## Calculated ionisation energy and minimum direct gap for films with (110) faces

For 7 films with (110) faces we have calculated the ionisation energy and minimum direct gap with PBE, and the runs were done in GPAW. The results are tabulated below. The crystal structures had been relaxed beforehand with PBEsol.

| crystal | crystal structure | film | ionisation energy (eV) | minimum direct gap (eV) |
|---|---|---|---|---|
| Pb2SeS(110) | P4/mmm | 6.0 Å | 4.3 | 1.457 |
| GaN(110) | zinc blende | 6.4 Å | 5.8 | 1.862 |
| BeSnP2(110) | I-42d | 3.8 Å | 5.3 | 1.390 |
| AlAs(110) | zinc blende | 6.0 Å | 5.2 | 0.523 |
| NaC(110) | I4_1/acd | 9.5 Å | 4.9 | 3.359 |
| MgZnO2(110) | – | 8 Å, Zn at the surface | 4.5 | 2.720 |
| ZnSe(110) | zinc blende | 13.9 Å | 5.6 | 1.777 |

Sorting by minimum direct gap does not bring the ionisation energy into any recognisable order here. The highest ionisation energy in the table belongs to GaN(110) (5.8 eV), and the lowest to Pb2SeS(110) (4.3 eV).